For 15 crystals of space group P4/nmm that contain germanium, the Young's modulus, elastic constant C11 and lattice parameter a were calculated with PET-OMat-S in UPET and are given below.

```
crystal,Young's modulus (GPa),C11 (GPa),a (Å)
CoPdGe,127.6,189.4,3.66
ThPt2Ge2,66.8,179.5,4.36
ZrNiGe2,157.9,179.9,3.84
NiPd2IrGe2,89.6,188.6,3.78
NaZnGe,49.8,63.9,4.12
AlFe2Co4Ge,214.5,327.2,4.04
ZrAgGe2,124.8,148.5,3.91
MoSiGe,314.3,319.3,3.27
VSiGe,236.7,214.8,3.21
WSiGe,311.8,311.6,3.28
MnZnGe,131.1,158.7,3.83
MnInGe,99.4,91.0,4.13
EuPd2Ge2,64.9,118.2,4.37
InFe2Co4Ge,164.1,268.4,4.09
LiAlGe,51.1,82.3,4.06
```

In the table, NaZnGe has the lowest elastic constant C11, 63.9 GPa, and AlFe2Co4Ge the highest, 327.2 GPa. Where the elastic constant C11 is higher, the Young's modulus is usually higher too. NiPd2IrGe2 and MnZnGe do not follow this: NiPd2IrGe2 has the higher elastic constant C11 (188.6 GPa against 158.7 GPa), but its Young's modulus is lower (89.6 GPa against 131.1 GPa).

Whether every crystal here can be synthesised is not established by the calculations, and some are purely hypothetical.